## Calculated elastic constant C11, minimum optical phonon frequency, shear modulus and bulk modulus of crystals that contain copper

Unnamed-code calculations at the HSE06 level were carried out for 13 crystals that contain copper, and the resulting elastic constant C11, minimum optical phonon frequency, shear modulus and bulk modulus are tabulated below.

```
crystal,structure,C11 (GPa),min. optical phonon at Γ (cm⁻¹),shear modulus (GPa),bulk modulus (GPa)
BeCu3Te4,P-43m,69.9,63,11.84,57.4
La2CuPd,P4/mmm,92.1,47,17.31,60.2
La2CuAu,P4/mmm,96.6,62,23.86,58.3
Y3Zn2Cu,P4/mmm,96.7,75,34.02,63.1
Sr2NiCuAs2,P-6m2,132.6,76,37.03,66.2
NbAlCu2,P4/mmm,209.1,143,69.35,147.2
Sc3CuO,Pm-3m,209.5,117,81.32,108.9
TiAlCu2,P4/mmm,217.8,140,78.32,125.2
Cu3N,ReO3 type,242.1,106,41.67,117.0
TiCu2,P6/mmm,249.9,72,60.60,137.1
TaAlCu2,P4/mmm,250.2,133,77.60,154.1
TaCu2,P6/mmm,313.8,99,85.92,176.5
Cu2Ir,CdI2 type,402.7,87,89.82,205.1
```

The highest minimum optical phonon frequency in the table is found for NbAlCu2 (143 cm⁻¹), the lowest for La2CuPd (47 cm⁻¹). Crystals with a higher shear modulus tend to have a higher minimum optical phonon frequency as well. This tendency is not followed by Cu2Ir and NbAlCu2. Although Cu2Ir has the higher shear modulus (89.82 GPa against 69.35 GPa), its minimum optical phonon frequency is lower (87 cm⁻¹ against 143 cm⁻¹). For the 3 crystals that contain aluminium, the minimum optical phonon frequency averages 139 cm⁻¹, whereas the remaining crystals average 80 cm⁻¹.